## Density of states at the Fermi level and Fermi velocity for a set of crystals of two elements

The table lists the density of states at the Fermi level and Fermi velocity of 11 crystals of two elements, calculated with PBEsol in Elk 10.4.9. Unlike the other columns, the mean atomic mass is fixed by the chemical formula.

```
crystal,structure,DOS at the Fermi level (states/eV per atom),mean Fermi velocity (×10⁵ m/s),mean atomic mass (u)
VMn,CsCl type,0.3,5.96,52.9
HfN,rock salt,0.3,10.99,96.2
ZrN,rock salt,0.3,10.30,52.6
WC,zinc blende,0.5,4.67,97.9
WC,rock salt,0.6,7.35,97.9
FeO,rock salt,0.6,3.29,35.9
MnAu,CsCl type,0.6,6.09,126.0
CuO,rock salt,0.7,4.81,39.8
MnNi,CsCl type,0.8,3.49,56.8
NiO,rock salt,0.9,3.59,37.3
MnAl,CsCl type,1.1,2.67,41.0
```

In most cases, a crystal whose density of states at the Fermi level is higher has a lower Fermi velocity. An exception: WC (rock salt), with a higher density of states at the Fermi level than VMn (0.6 states/eV per atom against 0.3 states/eV per atom), has a Fermi velocity of 7.35 ×10⁵ m/s, which is higher than the 5.96 ×10⁵ m/s of VMn. Likewise, MnAu has a higher density of states at the Fermi level than WC (zinc blende) (0.6 states/eV per atom vs. 0.5 states/eV per atom) and nevertheless a higher Fermi velocity (6.09 ×10⁵ m/s vs. 4.67 ×10⁵ m/s).